The effective hole mass, band gap and mean nearest-neighbour distance of single layers

What follows is a table of 10 single layers with their effective hole mass, band gap and mean nearest-neighbour distance, each value calculated with r2SCAN+rVV10 in VASP 6.6.1.

| crystal | hole mass (mₑ) | band gap (eV) | mean nearest-neighbour distance (Å) |
|---|---|---|---|
| GaInSe3 | 0.57 | 0.822 | 2.486 |
| Sb4Te2Se3S | 0.51 | 0.959 | 2.841 |
| BiSbTeSe2 | 0.48 | 1.131 | 2.899 |
| SnSe | 0.19 | 1.363 | 2.696 |
| Mo2TeS3 | 3.48 | 1.480 | 2.452 |
| CrClO | 0.86 | 1.547 | 2.092 |
| AlGa2In3Te2Se4 | 0.27 | 1.787 | 2.541 |
| Al3In3Te2Se4 | 0.28 | 1.921 | 2.529 |
| GaInS2 | 3.45 | 2.463 | 2.429 |
| CrCl3 | 3.03 | 2.530 | 2.345 |

The effective hole mass ranges from 0.19 mₑ for SnSe up to 3.48 mₑ for Mo2TeS3. The mean nearest-neighbour distance and the effective hole mass broadly run against each other here, so that a larger mean nearest-neighbour distance usually comes with a smaller effective hole mass. An example that does not follow the pattern is Mo2TeS3, whose mean nearest-neighbour distance of 2.452 Å exceeds the 2.092 Å of CrClO, while the effective hole mass of Mo2TeS3 (3.48 mₑ) is larger than that of CrClO (0.86 mₑ). A further case is Sb4Te2Se3S set against AlGa2In3Te2Se4. Even though the mean nearest-neighbour distance of Sb4Te2Se3S (2.841 Å) is larger than that of AlGa2In3Te2Se4 (2.541 Å), its effective hole mass is larger, at 0.51 mₑ compared with 0.27 mₑ for AlGa2In3Te2Se4. Averaged over the 6 crystals that contain selenium, the effective hole mass is 0.38 mₑ, compared with 2.71 mₑ for the rest.